For 6 films that contain rubidium, the work function and density of states near the Fermi level were calculated with WC using SIESTA, and the results are collected in the table below. The geometries come from an earlier relaxation with PBEsol.

\begin{tabular}{lrrrr}
\hline
crystal & crystal structure & film & work function (eV) & DOS within 0.2 eV of the Fermi level (states/eV per atom) \\
\hline
RbZrFeAs2(100) & I-4m2 & 8.4 Å & 3.07 & 0.5 \\
Rb2OsBr6(111) & Fm-3m & 17.9 Å & 4.82 & 0.6 \\
CsRbSbCl6(111) & – & 12 Å, Cs at the surface & 4.89 & 0.4 \\
Rb2SbCl6(111) & – & 12 Å, Rb at the surface & 5.08 & 0.4 \\
RbKSbCl6(111) & – & 12 Å, K at the surface & 5.26 & 0.4 \\
RbNaSbCl6(111) & – & 12 Å, Na at the surface & 5.74 & 0.4 \\
\hline
\end{tabular}

Of the crystals in the table, RbNaSbCl6(111) has the largest work function (5.74 eV) and RbZrFeAs2(100) the smallest work function (3.07 eV). As the work function becomes larger, the density of states near the Fermi level mostly becomes lower, with some exceptions. The trend does not hold everywhere. Compare Rb2OsBr6(111) and RbZrFeAs2(100), with a work function of 4.82 eV and 3.07 eV respectively. Although Rb2OsBr6(111) has the larger work function, its density of states near the Fermi level of 0.6 states/eV per atom is higher than the 0.5 states/eV per atom found for RbZrFeAs2(100). A similar work function does not imply a similar density of states near the Fermi level. For Rb2OsBr6(111) and CsRbSbCl6(111) the work functions are 4.82 eV and 4.89 eV, whereas the densities of states near the Fermi level are 0.6 states/eV per atom and 0.4 states/eV per atom.